The table contains 7 crystals that contain magnesium. For each crystal it shows the density, transverse speed of sound and minimum direct gap, calculated with r2SCAN in VASP 6.6.1.

```
crystal,structure,density (g/cm³),transverse speed of sound (km/s),minimum direct gap (eV)
KMgSb,P4/nmm,3.208,2.2,1.721
Mg2InCuS4,I-42m,3.369,2.6,1.556
CsMgF3,cubic perovskite,4.850,3.0,7.983
Mg2Sn,antifluorite,3.614,3.2,2.018
RbMgF3,cubic perovskite,4.167,3.5,8.507
KMgF3,cubic perovskite,3.193,4.1,8.659
Mg3CdO4,Pm-3m,4.889,4.4,3.884
```

The highest transverse speed of sound in the table belongs to Mg3CdO4 (4.4 km/s), and the lowest to KMgSb (2.2 km/s). Crystals with a higher transverse speed of sound mostly have a larger minimum direct gap as well. This is a tendency, not a strict rule.

Mg3CdO4 and RbMgF3 do not follow this tendency. Mg3CdO4 has the higher transverse speed of sound (4.4 km/s against 3.5 km/s), but its minimum direct gap is smaller (3.884 eV against 8.507 eV). The series KMgF3 4.1 km/s, RbMgF3 3.5 km/s, CsMgF3 3.0 km/s differs in one element only, which moves down a group of the periodic table. Along the series the transverse speed of sound decreases at every step.